Table of distance to the site's neighbours and change in volume per atom for point defects in crystals that contain tellurium

The following 6 point defects in crystals that contain tellurium were calculated with PBEsol, using VASP. For each crystal the table shows the distance to the site's neighbours and change in volume per atom.

| crystal | crystal structure | defect | mean distance to neighbours (Å) | change in volume (%) |
|---|---|---|---|---|
| Zn2Be3Cd2Te7 | R3m | 14.3% As | 2.4265 | −3.828 |
| GeSn2Te2Se | P3m1 | 12.5% In | 3.1258 | −1.014 |
| Ag2Te | P2_1/c | Bi-doped, cell of 24 atoms | 2.9559 | −0.047 |
| Zn2HgTe2Se | P3m1 | Mn-doped, cell of 24 atoms | 2.6112 | 0.329 |
| CdHgTeSe | Pmm2 | 25% Br | 2.9662 | 1.493 |
| ZnCdTe2 | R3m | 6.25% I | 2.9309 | 1.969 |

Knowing the distance to the site's neighbours of a crystal in this table tells you little about its change in volume per atom. ZnCdTe2 with 6.25% I has the largest change in volume per atom in the table (1.969 %), and Zn2Be3Cd2Te7 with 14.3% As the smallest (−3.828 %).